Volume per atom and density in crystals that contain thallium

The table lists the volume per atom and density of 10 crystals that contain thallium, calculated with PBE in the unnamed code. The mean atomic mass follows from the formula alone and was not calculated.

```
crystal           volume per atom (Å³)  mean atomic mass (u)  density (g/cm³)
CsTl (P4/mmm)                     50.6                 168.6             5.54
TlSi2 (fluorite)                  24.8                  86.9             5.82
RbTl2N (Amm2)                     36.2                 127.1             5.83
TlBr3 (Pm-3n)                     29.2                 111.0             6.31
Tl2Sn2H5 (R-3m)                   18.1                  72.4             6.63
Ga3Tl (P6_3/mmc)                  22.9                 103.4             7.49
Be2Tl (I4/mmm)                    16.1                  74.1             7.63
Y2TlRe (R-3m)                     25.1                 142.1             9.39
Tl3BiO4 (Pm-3m)                   17.3                 110.8            10.62
TlMo (P4/mmm)                     19.4                 150.2            12.82
```

The volume per atom ranges from 16.1 Å³ for Be2Tl to 50.6 Å³ for CsTl. Crystals with a higher density tend to have a smaller volume per atom. Y2TlRe and Tl2Sn2H5 depart from this tendency. Y2TlRe has the higher density (9.39 g/cm³ against 6.63 g/cm³), yet its volume per atom (25.1 Å³) is larger than that of Tl2Sn2H5 (18.1 Å³). Y2TlRe has more volume per atom than Tl2Sn2H5 and is nonetheless denser. The explanation is its higher mean atomic mass, 142.1 u against 72.4 u, since density is the mean atomic mass over the volume per atom.